Crystals that contain germanium: densities of states near the Fermi level

I calculated the densities of states near the Fermi level of 10 crystals that contain germanium with PW91, using PySCF 2.15.1, and collected the results in the table below. The geometries were relaxed with PBE in a separate step before I ran these calculations. The mean atomic mass follows from the chemical formula alone, so it is not a computed result.

<table>
<tr><th>crystal</th><th>DOS within 0.2 eV of the Fermi level (states/eV per atom)</th><th>mean atomic mass (u)</th></tr>
<tr><td>Mn2Al2GaGe (P4mm)</td><td>0.31</td><td>51.0</td></tr>
<tr><td>LaPt2SiGe (P4/nmm)</td><td>0.53</td><td>126.0</td></tr>
<tr><td>ZnRhIrGe (F-43m)</td><td>0.45</td><td>108.3</td></tr>
<tr><td>SiGe (NiAs type)</td><td>0.36</td><td>50.4</td></tr>
<tr><td>GeSn2 (P-3m1)</td><td>0.10</td><td>103.3</td></tr>
<tr><td>Pt6Si2Ge (P-62m)</td><td>0.22</td><td>144.4</td></tr>
<tr><td>PdPtGe (P-62m)</td><td>0.24</td><td>124.7</td></tr>
<tr><td>Pt2SiGe (P4/mmm)</td><td>0.50</td><td>122.7</td></tr>
<tr><td>Ge3C (P-4m2)</td><td>0.10</td><td>57.5</td></tr>
<tr><td>PdIrGe (P-62m)</td><td>0.66</td><td>123.8</td></tr>
</table>

In this table I see no clear relation between the density of states near the Fermi level and the mean atomic mass.